**Calculated minimum direct gap and density for crystals that contain oxygen**

We calculated minimum direct gap and density for 10 crystals that contain oxygen with r2SCAN, using VASP 6.6.1, and put the results in the table below. Just to be clear, the mean atomic mass comes from the formula, not from the calculations.

```
crystal,structure,minimum direct gap (eV),density (g/cm³),mean atomic mass (u)
SiO2,I-4m2,6.578,1.6,20.0
Na2InH4ClO4,P4/nmm,4.113,2.8,22.0
SrTiO3,I4/m,3.349,4.3,36.7
Sc2Sn2O7,Fd-3m,3.567,5.6,39.9
AgNbO3,P4/mbm,1.294,6.8,49.8
BaSrZr2O6,R3m,3.801,5.7,50.3
HfGeO4,P4/nbm,4.663,8.6,52.5
RbYSO,Pmm2,1.813,3.2,55.6
HfTi2Pb3O9,P-3m1,2.609,8.9,69.3
BaSrHfPbO6,F-43m,3.002,7.9,70.7
```

The highest density in the table belongs to HfTi2Pb3O9, at 8.9 g/cm³, and the lowest to SiO2, at 1.6 g/cm³. There's a general trend here: the higher the density, the higher the mean atomic mass, more or less. It doesn't hold for AgNbO3 compared with RbYSO. Its density is higher (6.8 g/cm³ against 3.2 g/cm³), yet its mean atomic mass, at 49.8 u, is lower than that of RbYSO, at 55.6 u. The volume per atom is 28.4 Å³ for RbYSO and 12.1 Å³ for AgNbO3. Since density is mean atomic mass divided by volume per atom, the larger volume makes RbYSO less dense, heavier atoms and all.